The table lists volume per atom and shear modulus for 20 crystals of three elements. All values were calculated with PBE in the unnamed code.

| crystal | volume per atom (Å³) | shear modulus (GPa) |
|---|---|---|
| Ga6BiSb5 (P-4m2) | 30.561 | 26.86 |
| Al2GaAs3 (Cmc2_1) | 23.561 | 39.12 |
| Al4AsP3 (I2_12_12_1) | 21.496 | 45.08 |
| BaEuO2 (P4/mmm) | 19.124 | 44.89 |
| NdHS (P4/nmm) | 16.560 | 44.84 |
| HfSi2O6 (C2) | 16.211 | 23.10 |
| Ca3Mg3N4 (P2/m) | 16.162 | 40.10 |
| Ti4Al3Ga (Pmmm) | 16.104 | 69.82 |
| YHO (Fddd) | 14.229 | 48.03 |
| BiVO4 (Pbcn) | 13.780 | 31.74 |
| Ni2CuSb (Heusler) | 13.479 | 26.11 |
| Y2Si2O7 (C2/m) | 13.325 | 59.82 |
| Y2Si2O7 (P2_1/m) | 13.188 | 58.84 |
| ScGaN2 (P3m1) | 13.178 | 58.90 |
| CrWO6 (P4/mmm) | 13.050 | 112.08 |
| NbAlCo2 (P4/mmm) | 12.882 | 91.43 |
| InHO (Fddd) | 12.335 | 52.41 |
| RuWO4 (Cmmm) | 11.067 | 109.47 |
| Ge3PbO8 (Cmmm) | 10.905 | 86.34 |
| MgGa2O4 (R3m) | 10.664 | 78.09 |

Where the shear modulus is higher, the volume per atom is mostly smaller. Al4AsP3 does not follow this. Its shear modulus is higher than that of Ni2CuSb, 45.08 GPa against 26.11 GPa. Yet its volume per atom is larger: 21.496 Å³ against 13.479 Å³. Al2GaAs3 and HfSi2O6 form a further exception. Al2GaAs3 has the higher shear modulus (39.12 GPa, with 23.10 GPa for HfSi2O6). Its volume per atom is nevertheless larger (23.561 Å³, with 16.211 Å³ for HfSi2O6). The shear modulus is highest for CrWO6 (112.08 GPa) and lowest for HfSi2O6 (23.10 GPa).